Calculated density and birefringence, crystals that contain calcium

For 7 crystals that contain calcium, the density and birefringence were calculated with r2SCAN in the unnamed plane-wave code and collected in the table below. The column of mean atomic mass was derived from the chemical formula alone and was not calculated.

| crystal | density (g/cm³) | birefringence, extraordinary less ordinary index | mean atomic mass (u) |
|---|---|---|---|
| Ca2SiO4 (I4/mmm) | 3.9 | 0.0051 | 24.6 |
| CaTiF6 (Fm-3m) | 2.4 | 0.0000 | 25.2 |
| Ca2TaAlO6 (Fm-3m) | 5.7 | 0.0000 | 38.4 |
| CaLiF3 (cubic perovskite) | 3.4 | 0.0000 | 20.8 |
| Ca2AuBrO2 (R-3m) | 5.4 | -0.0390 | 64.8 |
| CaGeO3 (R-3) | 4.6 | -0.0652 | 32.1 |
| Ca2AlAgS4 (I-42m) | 2.7 | -0.0739 | 42.9 |

Where the birefringence was higher, the mean atomic mass was mostly lower. Ca2SiO4 and CaLiF3 did not fit this. The birefringence of Ca2SiO4 was higher (0.0051 against 0.0000), but its mean atomic mass, 24.6 u, was higher than the 20.8 u of CaLiF3.